All values in the table were calculated with HSE06 in VASP 6.6.1 and give the minimum direct gap and electron affinity of 15 films with (001) faces. All crystal structures were relaxed beforehand with PBE.

| crystal | crystal structure | film | minimum direct gap (eV) | electron affinity (eV) |
|---|---|---|---|---|
| Ru2Sb2TeS(001) | P2_1 | 12.0 Å | 0.195 | 4.1 |
| ScN(001) | – | 11 Å, Sc at the surface | 1.024 | 3.0 |
| OsS2(001) | Pa-3 | 11.3 Å | 1.156 | 4.4 |
| Ge(001) | P4_32_12 | 7.2 Å, H-capped | 2.111 | 3.5 |
| SnO2(001) | rutile | 6.5 Å | 2.219 | 5.9 |
| GaN(001) | rock salt | 10.7 Å | 2.694 | 4.4 |
| Si(001) | diamond | 4.1 Å, H-capped | 3.417 | 3.1 |
| TlI(001) | rock salt | 3.6 Å | 3.521 | 2.3 |
| CsGaS2(001) | C2/c | 11.1 Å | 3.683 | 2.3 |
| TiO2(001) | C2/m | 19.0 Å | 4.218 | 4.0 |
| MgO(001) | rock salt | 4.3 Å | 4.684 | 1.7 |
| HfO2(001) | I4_1/amd | 10.6 Å | 5.233 | 1.8 |
| BiF3(001) | Pnma | 7.6 Å | 5.744 | 3.0 |
| PbF2(001) | Pnma | 11.5 Å | 5.842 | 1.8 |
| LiCl(001) | rock salt | 10.3 Å | 7.098 | 1.0 |

A larger minimum direct gap mostly goes with a smaller electron affinity. One exception is GaN(001), whose minimum direct gap (2.694 eV) is larger than that of ScN(001) (1.024 eV) while its electron affinity (4.4 eV) is larger than that of ScN(001) (3.0 eV). SnO2(001) is a further exception: its minimum direct gap is larger than that of Ru2Sb2TeS(001) (2.219 eV vs. 0.195 eV), yet its electron affinity is larger than that of Ru2Sb2TeS(001) (5.9 eV vs. 4.1 eV). The electron affinity ranges from 1.0 eV for LiCl(001) to 5.9 eV for SnO2(001).